## Table of band gap, formation energy and density for crystals of space group Pm

The table lists the band gap, formation energy and density of 13 crystals of space group Pm. All values come from calculations with PBEsol in the unnamed plane-wave code.

| crystal | band gap (eV) | formation energy (eV/atom) | density (g/cm³) |
|---|---|---|---|
| Mg4TeSe2S | 1.928 | -1.1555 | 3.22 |
| Sc3Al5N8 | 3.201 | -1.4993 | 3.39 |
| Si7PbC8 | 0.855 | 0.0412 | 4.65 |
| Y2ScGaN4 | 1.548 | -1.2983 | 4.84 |
| HfSi3Ge2N8 | 2.626 | -0.8065 | 5.15 |
| ZrSn2N4 | 0.750 | -0.3316 | 5.59 |
| Si4Ge3Sn3PbC5 | 0.000 | 0.5189 | 5.75 |
| Ba2SrTi3O9 | 2.057 | -3.2351 | 5.81 |
| La3YO6 | 3.746 | -3.4857 | 6.52 |
| Ti4Ni3IrSi4 | 0.000 | -0.9388 | 7.05 |
| Ni6PtIrSi8 | 0.000 | -0.6245 | 7.98 |
| NiCuAgSn | 0.000 | 0.0096 | 9.78 |
| Pd3PtGe2Sn2 | 0.000 | -0.5430 | 10.66 |

- Crystals with a higher formation energy tend to have a smaller band gap, though not in every case.
- Si7PbC8 runs against this trend. Its formation energy is higher than that of Ti4Ni3IrSi4 (0.0412 eV/atom against -0.9388 eV/atom), yet its band gap is larger (0.855 eV against 0.000 eV).
- Another exception appears with Y2ScGaN4 and HfSi3Ge2N8. Although HfSi3Ge2N8 has the higher formation energy, -0.8065 eV/atom compared with -1.2983 eV/atom for Y2ScGaN4, its band gap of 2.626 eV is larger than that of Y2ScGaN4, which is 1.548 eV.
- Averaged over the 3 crystals that contain nickel, the band gap is 0.000 eV. The remaining crystals average 1.671 eV.